**Table of mean nearest-neighbour distance and minimum direct gap for single layers that contain bromine**

Below are the mean nearest-neighbour distance and minimum direct gap of 13 single layers that contain bromine. All values were calculated with r2SCAN using VASP 6.6.1.

| crystal | mean nearest-neighbour distance (Å) | minimum direct gap (eV) |
|---|---|---|
| HgGeBr6 | 2.542 | 1.806 |
| CuBr | 2.456 | 2.103 |
| CdGeBr6 | 2.537 | 1.917 |
| Ag2IBr | 2.783 | 2.128 |
| InBr3 | 2.699 | 3.598 |
| GeBr2 | 2.823 | 3.166 |
| HgBr2 | 2.659 | 2.518 |
| SnIBr | 3.068 | 2.954 |
| CdIBr | 2.887 | 3.139 |
| NbIBrO | 2.296 | 1.179 |
| InBr | 2.959 | 2.926 |
| ZnGeBr6 | 2.512 | 1.893 |
| MgGeBr6 | 2.520 | 2.040 |

In most cases, the crystals whose minimum direct gap is larger also have a larger mean nearest-neighbour distance. CuBr and HgGeBr6 go against this tendency. The minimum direct gap of CuBr is larger (2.103 eV against 1.806 eV), but its mean nearest-neighbour distance is smaller (2.456 Å against 2.542 Å). The comparison of InBr3 with InBr gives one more exception. Here InBr3 shows the larger minimum direct gap, 3.598 eV against 2.926 eV, whereas its mean nearest-neighbour distance of 2.699 Å is smaller than the value of 2.959 Å for InBr. With 3.068 Å, SnIBr has the largest mean nearest-neighbour distance listed, while NbIBrO has the smallest at 2.296 Å.